Crystals of space group C2/m: net spin moment per atom outside the frozen 4f shells and volume per atom

Using VASP and PBE, the net spin moment per atom outside the frozen 4f shells and volume per atom were calculated for 6 crystals of space group C2/m, as listed in the table below.

| crystal | net moment per atom, without frozen 4f (μB) | volume per atom (Å³) |
|---|---|---|
| NdMn5In | 0.00 | 16.50 |
| Pr3CoGe3 | 0.00 | 23.28 |
| NdErFeAs2 | 0.00 | 20.85 |
| Dy2CoSi2 | 0.00 | 18.78 |
| Ho2CoSi2 | 0.01 | 18.54 |
| Nd2Co19Si3 | 0.94 | 12.45 |

Looking at the volume per atom, Nd2Co19Si3 is at the low end of the table with 12.45 Å³ and Pr3CoGe3 at the high end with 23.28 Å³. The net spin moment per atom outside the frozen 4f shells mostly falls as the volume per atom rises. It does not hold for Ho2CoSi2 and NdMn5In. Here the crystal with the larger volume per atom, Ho2CoSi2 (18.54 Å³ against 16.50 Å³), is also the one whose net spin moment per atom outside the frozen 4f shells is larger (0.01 μB against 0.00 μB). On average, the volume per atom comes to 16.59 Å³ for the 3 crystals that contain silicon and to 20.21 Å³ for the remaining ones.